# Crystals that contain magnesium, calculated formation energy and mean nearest-neighbour distance

Below are formation energy and mean nearest-neighbour distance of 9 crystals that contain magnesium. We calculated them with MACE at the MACE-MPA-0+D3(BJ) level. The mean atomic mass follows directly from each formula.

| crystal | structure | formation energy (eV/atom) | mean nearest-neighbour distance (Å) | mean atomic mass (u) |
|---|---|---|---|---|
| MgZnAl4O8 | F-43m | -3.03 | 1.93 | 23 |
| Mg3SeS2 | P-3m1 | -1.50 | 2.61 | 36 |
| Mg3Zn5O8 | P3m1 | -2.05 | 1.98 | 33 |
| Mg2ZnCdCl8 | P-1 | -1.68 | 2.50 | 42 |
| MgAg2GeS4 | Aem2 | -0.59 | 2.32 | 55 |
| MgCO3 | R-3c | -2.27 | 1.46 | 17 |
| Mg3Zn3Se5O | R32 | -0.96 | 2.32 | 57 |
| Mg5CdO6 | Cm | -2.54 | 1.98 | 27 |
| MgZn2CdO4 | Pm | -1.77 | 2.00 | 41 |

- On the whole, the formation energy is higher in crystals whose mean nearest-neighbour distance is larger.
- Mg3SeS2 and MgAg2GeS4 go against this tendency. Mg3SeS2 has the larger mean nearest-neighbour distance (2.61 Å against 2.32 Å), but its formation energy is lower (-1.50 eV/atom against -0.59 eV/atom).
- The largest mean nearest-neighbour distance in the table belongs to Mg3SeS2, at 2.61 Å. The smallest belongs to MgCO3, at 1.46 Å.